# The minimum direct gaps of crystals of four elements

Using DD-r2SCANH in the unnamed code, the minimum direct gaps were calculated for 8 crystals of four elements, and these values make up the table below. The geometries were not relaxed as part of these calculations, but had been relaxed beforehand with r2SCAN. It should be said that the mean atomic mass does not come from the calculations but simply from the formula of each crystal.

```
crystal             minimum direct gap (eV)  mean atomic mass (u)
Ba3TiSn2O9 (P-3m1)                    5.451                    56
Mg2TiGeO6 (C2/m)                      4.875                    27
Ba2HfTiO6 (Fm-3m)                     4.599                    60
Ba2ZrTiO6 (Fm-3m)                     4.463                    51
Sr2SiGeO6 (Fm-3m)                     4.461                    37
CuCSN (P6_3mc)                        4.301                    30
Ba2SiGeO6 (Fm-3m)                     2.569                    47
ZnCu2GeS4 (I-4)                       1.868                    49
```

Comparing the mean atomic mass with the minimum direct gap, no clear relation between the two can be seen for these crystals. The two ends of the range of minimum direct gap are Ba3TiSn2O9, with the largest minimum direct gap of 5.451 eV, and ZnCu2GeS4, with the smallest minimum direct gap of 1.868 eV.